The table below lists the substitution energy and density of states near the Fermi level of 12 point defects in crystals that contain tungsten, as calculated with PBE in the unnamed code.

```
crystal    crystal structure                      defect  substitution energy (eV)  DOS within 0.4 eV of the Fermi level (states/eV per atom)
TaWN2                   Pmm2  As-doped, cell of 24 atoms                      4.61                                                       0.38
W3Si4Ge2                C2/m  Sb-doped, cell of 27 atoms                      2.32                                                       0.21
W2MoN3                   R32   P-doped, cell of 24 atoms                      0.72                                                       0.52
HfWN2                  P-6m2   C-doped, cell of 36 atoms                      0.42                                                       0.14
CrAl10W                 P312  Ga-doped, cell of 36 atoms                      0.41                                                       0.25
W2Mo5                   C2/m  Cr-doped, cell of 28 atoms                      0.35                                                       0.61
W                        bcc  Cr-doped, cell of 32 atoms                      0.35                                                       0.49
Zr4WC5                  R-3m  Ti-doped, cell of 40 atoms                      0.29                                                       0.24
NbCrW2P2                P4mm  Hf-doped, cell of 24 atoms                      0.04                                                       0.54
HfW2             cubic Laves  Re-doped, cell of 24 atoms                     -0.54                                                       0.44
WMoSi2Ge2               Cmmm  Al-doped, cell of 36 atoms                     -0.63                                                       0.21
Hf2Nb3WN6               P3m1  Zr-doped, cell of 48 atoms                     -4.44                                                       0.30
```

The lowest substitution energy was calculated for Zr-doped Hf2Nb3WN6, -4.44 eV, whereas As-doped TaWN2 reaches the highest substitution energy in the set, 4.61 eV. For the crystals listed here, the substitution energy and the density of states near the Fermi level appear to be unrelated. A mean substitution energy of -1.52 eV is obtained for the 3 crystals that contain hafnium, compared with 0.94 eV for the others. Only neutral defects are treated, and atoms added or removed are exchanged with the pure elements.